# Calculated transverse speed of sound, isotopically pure lattice thermal conductivity at 300 K, longitudinal speed of sound and elastic constant C11 of crystals of four elements

The table below lists the transverse speed of sound, isotopically pure lattice thermal conductivity at 300 K, longitudinal speed of sound and elastic constant C11 of 11 crystals of four elements, as calculated with PBEsol in GPAW.

```
crystal            transverse speed of sound (km/s)  lattice thermal conductivity at 300 K, single isotopes (W/(m K))  longitudinal speed of sound (km/s)  C11 (GPa)
AlB2AsP2 (I-4m2)                               5.07                                                             112.0                                8.40     253.80
GaB2SbAs2 (I-4m2)                              3.58                                                              58.3                                5.90     204.49
AlGaBAs3 (P3m1)                                3.25                                                              23.8                                5.65     144.90
Al4Sb2AsP (I-42m)                              3.02                                                              29.3                                5.42      96.75
LiBePS4 (I-4)                                  2.98                                                               6.4                                5.37      64.22
Ba2ZnWO6 (Fm-3m)                               2.85                                                               4.2                                5.41     196.12
AlInAsP (P3m1)                                 2.81                                                              31.4                                5.17     117.07
ZnAgPS4 (I-4)                                  2.19                                                               2.3                                4.17      57.79
ZnCdSeS (P3m1)                                 2.05                                                              10.4                                4.15      84.41
Cs2NaInF6 (Fm-3m)                              2.02                                                               1.1                                3.65      64.56
KLiZnTe2 (I-4m2)                               1.59                                                               1.2                                2.96      56.68
```

The highest isotopically pure lattice thermal conductivity at 300 K in the table belongs to AlB2AsP2 (112.0 W/(m K)), the lowest to Cs2NaInF6 (1.1 W/(m K)). In most cases, the crystals whose isotopically pure lattice thermal conductivity at 300 K is higher are also those whose transverse speed of sound is higher. Consider, as a counterexample, AlInAsP and AlGaBAs3. The isotopically pure lattice thermal conductivity at 300 K is 31.4 W/(m K) for AlInAsP and 23.8 W/(m K) for AlGaBAs3, whereas the transverse speed of sound is 2.81 km/s and 3.25 km/s, so the transverse speed of sound of AlInAsP is lower despite its higher isotopically pure lattice thermal conductivity at 300 K. The mean isotopically pure lattice thermal conductivity at 300 K is 64.7 W/(m K) among the 3 crystals that contain boron and 10.8 W/(m K) among the rest.